The table lists the net spin moment per atom and mean nearest-neighbour distance of 6 films that contain gallium. I calculated all values with PBEsol in the unnamed code.

| crystal | crystal structure | film | net moment per atom (μB) | mean nearest-neighbour distance (Å) |
|---|---|---|---|---|
| MnGaNi2(100) | I4/mmm | 3.7 Å | 1.1 | 2.408 |
| EuAl2GaAs(11-20) | P3m1 | 4.2 Å | 1.4 | 2.616 |
| Al4GaCo5(110) | P4/mmm | 4.0 Å | 0.3 | 2.457 |
| Ga3Co2Ir(110) | P4/mmm | 6.2 Å | 0.1 | 2.460 |
| GaFe3(111) | Cu3Au type | 8.3 Å | 1.7 | 2.479 |
| GaMo4S8(001) | F-43m | 9.7 Å | 0.0 | 2.306 |

- In this set, EuAl2GaAs(11-20) has the largest mean nearest-neighbour distance and GaMo4S8(001) the smallest mean nearest-neighbour distance, with values of 2.616 Å and 2.306 Å.
- Crystals with a larger net spin moment per atom mostly have a larger mean nearest-neighbour distance as well.
- MnGaNi2(100) does not follow this: its net spin moment per atom is larger than that of Ga3Co2Ir(110) (1.1 μB against 0.1 μB), yet its mean nearest-neighbour distance is smaller (2.408 Å against 2.460 Å).